The table below lists the minimum optical phonon frequency, elastic constant C44, volume per atom and elastic constant C11 of 12 crystals of space group P-6m2, all calculated with MACE-MPA-0 in MACE 0.3.16.

| crystal | min. optical phonon at Γ (cm⁻¹) | C44 (GPa) | volume per atom (Å³) | C11 (GPa) |
|---|---|---|---|---|
| Rb3K3Bi2 | 23 | 3.6 | 49.764 | 15.0 |
| InAgSb2 | 32 | 12.9 | 27.242 | 56.6 |
| Ag2SnPbO4 | -49 | 10.0 | 17.543 | 70.2 |
| Zn3Pt | 60 | 35.5 | 14.938 | 129.1 |
| Ni2SeS | 69 | 3.2 | 14.499 | 142.7 |
| MgSnN2 | 181 | 95.5 | 13.155 | 164.9 |
| Cr3Fe3Ge2 | 62 | 43.8 | 11.753 | 238.3 |
| VMnFe4 | 39 | 61.4 | 11.964 | 242.0 |
| HfTaAlC | 53 | 103.2 | 15.438 | 309.0 |
| NbCo6Mo | 124 | 88.4 | 11.873 | 393.0 |
| Nb2VCN2 | 102 | 68.7 | 10.449 | 449.9 |
| CoRu7 | 67 | 163.1 | 13.559 | 619.6 |

The volume per atom and the minimum optical phonon frequency mostly ran in opposite directions: crystals with a larger volume per atom generally showed a lower minimum optical phonon frequency. Against this tendency, Ni2SeS had a larger volume per atom than VMnFe4 (14.499 Å³ against 11.964 Å³) but a minimum optical phonon frequency that was higher (69 cm⁻¹ against 39 cm⁻¹). The tendency was also broken by MgSnN2 and Cr3Fe3Ge2. At 13.155 Å³, the volume per atom of MgSnN2 was larger than the 11.753 Å³ of Cr3Fe3Ge2, but the minimum optical phonon frequency of MgSnN2, at 181 cm⁻¹, was higher than the 62 cm⁻¹ found for Cr3Fe3Ge2. The highest minimum optical phonon frequency in the table was found for MgSnN2 (181 cm⁻¹), the lowest minimum optical phonon frequency for Ag2SnPbO4 (-49 cm⁻¹). Negative entries in the phonon table stood for imaginary frequencies, and where they appeared, the structure was judged not to be stable in this form.